The table below collects the minimum direct gaps for 9 crystals that contain scandium, computed with LDA (VWN) in FLEUR. Before any of these calculations, the crystal structures had been relaxed with r2SCAN, which is another method. The mean atomic mass column isn't a calculated result, since it simply follows from the formula.

\begin{tabular}{lrrr}
\hline
crystal & structure & mean atomic mass (u) & minimum direct gap (eV) \\
\hline
LaScAl2O6 & Imm2 & 33.4 & 3.584 \\
ScGaN2 & P4/nmm & 35.7 & 0.327 \\
ScAgF4 & R-3m & 38.1 & 2.312 \\
Y2ScGaN4 & Cm & 43.6 & 1.229 \\
ScInN2 & P4/nmm & 46.9 & 0.522 \\
YScIn2N4 & P3m1 & 52.4 & 0.831 \\
LaSc2BiO6 & P4/mmm & 53.4 & 1.904 \\
LaLuYScO6 & R3 & 54.4 & 3.810 \\
La2ScBiO6 & Fm-3m & 62.8 & 0.262 \\
\hline
\end{tabular}

Knowing the mean atomic mass of one of these crystals wouldn't let us guess its minimum direct gap with any confidence. If we look down the minimum direct gap column, LaLuYScO6 has the largest minimum direct gap, 3.810 eV, while La2ScBiO6 has the smallest minimum direct gap, 0.262 eV.